**Table of computed bulk modulus, minimum optical phonon frequency and Poisson's ratio for crystals of four elements**

Calculations with GFN1-xTB in tblite provided the bulk modulus, minimum optical phonon frequency and Poisson's ratio of the 16 crystals of four elements collected in the following table.

```
crystal,structure,bulk modulus (GPa),min. optical phonon at Γ (cm⁻¹),Poisson's ratio
GaIn4AsP4,Imm2,67,30.5,0.34
Al3Ga3As4P2,Cm,64,50.8,0.28
B7As2P3N2,Imm2,188,104.6,0.21
NbWMo2S8,P3m1,56,11.7,0.32
AlGa4As4P,R3m,59,36.7,0.28
AlGaInP3,Cm,72,68.4,0.30
Al2Ga6As7N,P3m1,62,25.6,0.31
Al2Ga6As7P,P3m1,55,25.3,0.27
W3MoSe2S6,Imm2,58,23.7,0.25
Ga5InAs5P,Cm,61,34.5,0.29
ReW3Se6S2,Pm,53,20.6,0.26
AlB3AsP3,P3m1,121,67.5,0.23
AlB4AsN4,Cm,43,49.8,0.22
In3TlAs3P,Amm2,52,22.3,0.34
Al3BAs2P2,P3m1,82,49.9,0.30
Al3BAs2P2,Pm,80,45.3,0.30
```

The bulk modulus ranges from 43 GPa for AlB4AsN4 to 188 GPa for B7As2P3N2. The table shows a tendency for the minimum optical phonon frequency to increase along with the bulk modulus, such that crystals with a higher bulk modulus mostly have a higher minimum optical phonon frequency. A counterexample is provided by Al2Ga6As7N and AlB4AsN4. With a bulk modulus of 62 GPa, Al2Ga6As7N exceeds the 43 GPa of AlB4AsN4 in this respect, yet its minimum optical phonon frequency is lower: 25.6 cm⁻¹, as opposed to 49.8 cm⁻¹ for AlB4AsN4. Another exception concerns Al3BAs2P2 (Pm), whose bulk modulus of 80 GPa is higher than the 64 GPa of Al3Ga3As4P2, while its minimum optical phonon frequency of 45.3 cm⁻¹ is nonetheless lower than the 50.8 cm⁻¹ of Al3Ga3As4P2. Taken as a group, the 5 crystals that contain boron reach a mean bulk modulus of 103 GPa. The mean for the rest of the table is 60 GPa.